We compute the minimum direct gaps of 20 crystals that contain sulfur with LDA, using FLEUR MaX-R8.1, and collect the results in the table below. All calculations use structures that we first relax with PBEsol. Unlike the other columns, the mean atomic mass is not a calculated result. It follows from the formula alone. These calculations do not show whether all of these crystals can be made, and some of them exist only on paper.

```json
[
  {"crystal": "Li6HS2Br", "structure": "C2", "mean atomic mass (u)": 19, "minimum direct gap (eV)": 3.6},
  {"crystal": "MgS", "structure": "P6_3mc", "mean atomic mass (u)": 28, "minimum direct gap (eV)": 3.2},
  {"crystal": "SiS2", "structure": "I-42d", "mean atomic mass (u)": 31, "minimum direct gap (eV)": 2.9},
  {"crystal": "Mg3ZnS4", "structure": "C2/m", "mean atomic mass (u)": 33, "minimum direct gap (eV)": 1.8},
  {"crystal": "Al2CdS4", "structure": "spinel", "mean atomic mass (u)": 42, "minimum direct gap (eV)": 2.4},
  {"crystal": "Mg2Zn2SeS3", "structure": "P3m1", "mean atomic mass (u)": 44, "minimum direct gap (eV)": 1.7},
  {"crystal": "ZnS", "structure": "zinc blende", "mean atomic mass (u)": 49, "minimum direct gap (eV)": 2.0},
  {"crystal": "Rb2Ni3S4", "structure": "Fmmm", "mean atomic mass (u)": 53, "minimum direct gap (eV)": 0.9},
  {"crystal": "SrSnS3", "structure": "Pnma", "mean atomic mass (u)": 61, "minimum direct gap (eV)": 0.9},
  {"crystal": "CuInS2", "structure": "P6_3/mmc", "mean atomic mass (u)": 61, "minimum direct gap (eV)": 0.9},
  {"crystal": "ZrHf2TiS8", "structure": "I-42m", "mean atomic mass (u)": 63, "minimum direct gap (eV)": 0.6},
  {"crystal": "Zn3SnSe2S2", "structure": "Cmm2", "mean atomic mass (u)": 67, "minimum direct gap (eV)": 1.5},
  {"crystal": "PtSn3S8", "structure": "R-3m", "mean atomic mass (u)": 67, "minimum direct gap (eV)": 0.9},
  {"crystal": "SrCd4S5", "structure": "R-3m", "mean atomic mass (u)": 70, "minimum direct gap (eV)": 0.6},
  {"crystal": "InS", "structure": "Pnnm", "mean atomic mass (u)": 73, "minimum direct gap (eV)": 1.4},
  {"crystal": "CsLaS2", "structure": "R-3m", "mean atomic mass (u)": 84, "minimum direct gap (eV)": 2.4},
  {"crystal": "MgPbSeS", "structure": "R3m", "mean atomic mass (u)": 86, "minimum direct gap (eV)": 1.0},
  {"crystal": "Tl3SbS3", "structure": "R3m", "mean atomic mass (u)": 119, "minimum direct gap (eV)": 1.1},
  {"crystal": "Pb3SeS2", "structure": "P-3m1", "mean atomic mass (u)": 127, "minimum direct gap (eV)": 0.2},
  {"crystal": "Pb3Te2S", "structure": "P-3m1", "mean atomic mass (u)": 151, "minimum direct gap (eV)": 0.5}
]
```

- The minimum direct gap and the mean atomic mass run in opposite directions: where the minimum direct gap is larger, the mean atomic mass is usually lower.
- The trend does not hold for CsLaS2 and Rb2Ni3S4. Although the minimum direct gap of CsLaS2 is larger (2.4 eV against 0.9 eV), its mean atomic mass is higher (84 u against 53 u).
- The largest minimum direct gap belongs to Li6HS2Br (3.6 eV) and the smallest minimum direct gap to Pb3SeS2 (0.2 eV).